For 12 crystals that contain copper, the mean nearest-neighbour distance and density were calculated with PBEsol using the unnamed code. The values are given below. Unlike the other columns, the mean atomic mass is taken from the formula rather than from the calculations.

| crystal | structure | mean nearest-neighbour distance (Å) | mean atomic mass (u) | density (g/cm³) |
|---|---|---|---|---|
| BaCu2PbTe4 | Imma | 2.740 | 122.75 | 7.1 |
| Ta3Nb3Co4Cu2 | I4/mmm | 2.646 | 98.70 | 11.8 |
| NbCuPtRu | P4mm | 2.637 | 113.15 | 13.0 |
| TiAlCuRh | P4mm | 2.574 | 60.33 | 7.3 |
| BaCu4As2 | R-3m | 2.548 | 77.34 | 7.4 |
| Co2Ni2Cu | R-3m | 2.433 | 59.76 | 9.4 |
| NbCu3S4 | I-42m | 2.268 | 51.47 | 4.7 |
| MgCu2SiS4 | Pmn2_1 | 2.211 | 38.47 | 3.5 |
| LaTa2CuO7 | I-4m2 | 2.014 | 61.49 | 7.9 |
| VCu3O4 | I-42m | 1.855 | 38.20 | 5.6 |
| NaCuRe2O8 | I-4 | 1.800 | 48.91 | 5.6 |
| Cu2PdH2 | I4/mmm | 1.775 | 47.11 | 9.1 |

Mean atomic mass and mean nearest-neighbour distance follow each other loosely: the crystals with a higher mean atomic mass are mostly those with a larger mean nearest-neighbour distance. An exception is found for LaTa2CuO7 and Co2Ni2Cu: LaTa2CuO7 has the higher mean atomic mass of the two (61.49 u against 59.76 u), yet its mean nearest-neighbour distance is smaller (2.014 Å against 2.433 Å).